Data set of distance to the site's neighbours and change in volume per atom for point defects in crystals that contain silicon

For 7 point defects in crystals that contain silicon, the table reports the distance to the site's neighbours and change in volume per atom. These are calculated values: MACE was used with MACE-MPA-0 throughout.

\begin{tabular}{lrrrr}
\hline
crystal & crystal structure & defect & mean distance to neighbours (Å) & change in volume (\%) \\
\hline
Pd4Pt2Si2Ge & Amm2 & Zn-doped, cell of 36 atoms & 2.58 & -0.40 \\
Si5C & P-6m2 & Ga-doped, cell of 36 atoms & 2.35 & 0.00 \\
Si2GeC & P3m1 & 25\% Ga & 2.43 & 0.33 \\
Si2GeN4 & Cc & O-doped, cell of 28 atoms & 1.88 & 0.79 \\
CoNiSi4 & R-3m & 12.5\% Al & 2.40 & 1.13 \\
SiC & wurtzite & 12.5\% Ga & 2.01 & 2.19 \\
Si3Ge4Sn2C & Imm2 & In-doped, cell of 30 atoms & 2.61 & 2.19 \\
\hline
\end{tabular}

Knowing the change in volume per atom of a crystal in this set does not tell you much about its distance to the site's neighbours.